**Band gaps for crystals of space group P3**

The table lists 8 crystals of space group P3 with their band gaps, calculated with mBJ in VASP. The crystal structures had been relaxed beforehand with PBEsol. Unlike the other columns, the mean atomic mass is fixed by the formula.

\begin{tabular}{lrr}
\hline
crystal & band gap (eV) & mean atomic mass (u) \\
\hline
Si3GeO8 & 7.6 & 23.7 \\
Sc2AlGa3PN5 & 3.3 & 35.6 \\
Y6AlGaCd2S14 & 3.1 & 54.3 \\
Li2MgPbAsPO8 & 6.0 & 34.2 \\
CsRbSn2Pb2O7 & 3.9 & 75.6 \\
SiGeSn2O8 & 5.2 & 38.8 \\
Mg6TeSeS4 & 4.1 & 40.1 \\
SiGePb2O8 & 3.0 & 53.6 \\
\hline
\end{tabular}

As a rule, the mean atomic mass falls as the band gap rises in this table. An exception is CsRbSn2Pb2O7: its band gap is larger than that of SiGePb2O8 (3.9 eV against 3.0 eV), yet its mean atomic mass is higher (75.6 u against 53.6 u).